The table below lists the band gap, ionisation energy and electron affinity of 10 films that contain yttrium, all calculated with PBE in CP2K. The structures used here were relaxed beforehand with PBEsol.

\begin{tabular}{lrrrrr}
\hline
crystal & crystal structure & film & band gap (eV) & ionisation energy (eV) & electron affinity (eV) \\
\hline
Y2HfGeO7(010) & Cm & 13.9 Å & 3.72 & 5.64 & 1.93 \\
YNbO4(001) & P2/c & 7.9 Å & 3.54 & 7.22 & 3.67 \\
LaYV2O8(100) & I-4m2 & 3.6 Å & 3.31 & 6.85 & 3.53 \\
LiYO2(010) & P2\_1/c & 15.2 Å & 3.08 & 4.57 & 1.48 \\
LaYO3(010) & C2/m & 7.6 Å & 2.79 & 4.08 & 1.30 \\
KY2AgO4(010) & C2/m & 6.8 Å & 2.61 & 4.01 & 1.40 \\
NaYSO(11-20) & P3m1 & 6.4 Å & 2.58 & 4.67 & 2.09 \\
YScInN3(110) & I4mm & 7.0 Å & 0.90 & 3.70 & 2.80 \\
YIn2Cu3O6(010) & C2/m & 10.1 Å & 0.78 & 4.61 & 3.83 \\
YSc4N5(110) & I4/m & 10.2 Å & 0.52 & 3.86 & 3.34 \\
\hline
\end{tabular}

At the upper end of the band gap range is Y2HfGeO7(010), with 3.72 eV. At the lower end is YSc4N5(110), with 0.52 eV. As a rule of thumb for this set, the larger the band gap, the higher the ionisation energy, with some exceptions. The trend does not hold for KY2AgO4(010) and YIn2Cu3O6(010). KY2AgO4(010) has a larger band gap than YIn2Cu3O6(010) (2.61 eV and 0.78 eV). Its ionisation energy of 4.01 eV is still lower than the 4.61 eV of YIn2Cu3O6(010). LiYO2(010) likewise does not follow the tendency when set against NaYSO(11-20). With 3.08 eV, its band gap is larger than the 2.58 eV of NaYSO(11-20), while its ionisation energy is lower, at 4.57 eV compared with 4.67 eV.